The table below lists the maximum atomic spin moment and mean nearest-neighbour distance of 7 crystals of three elements, as calculated with PBEsol in VASP.

| crystal | structure | max. spin moment of an atom (μB) | mean nearest-neighbour distance (Å) |
|---|---|---|---|
| LaFeO3 | P3m1 | 3.886 | 2.1141 |
| Rb3FeF6 | I4/mmm | 4.149 | 2.1671 |
| CrCuSe2 | R3m | 2.927 | 2.3847 |
| MnCoGe | P6_3/mmc | 2.494 | 2.3853 |
| Mn4CdS5 | R-3m | 3.910 | 2.5008 |
| CeNiAs | P6_3/mmc | 0.604 | 2.5726 |
| CaZrFe4 | F-43m | 1.607 | 2.6036 |

The largest mean nearest-neighbour distance in the table belongs to CaZrFe4 (2.6036 Å), the smallest to LaFeO3 (2.1141 Å). In most cases, the crystals whose maximum atomic spin moment is larger are those whose mean nearest-neighbour distance is smaller. The tendency does not hold in every case. Compare Mn4CdS5 and CrCuSe2: the former has the larger maximum atomic spin moment (3.910 μB against 2.927 μB), but its mean nearest-neighbour distance is larger (2.5008 Å against 2.3847 Å).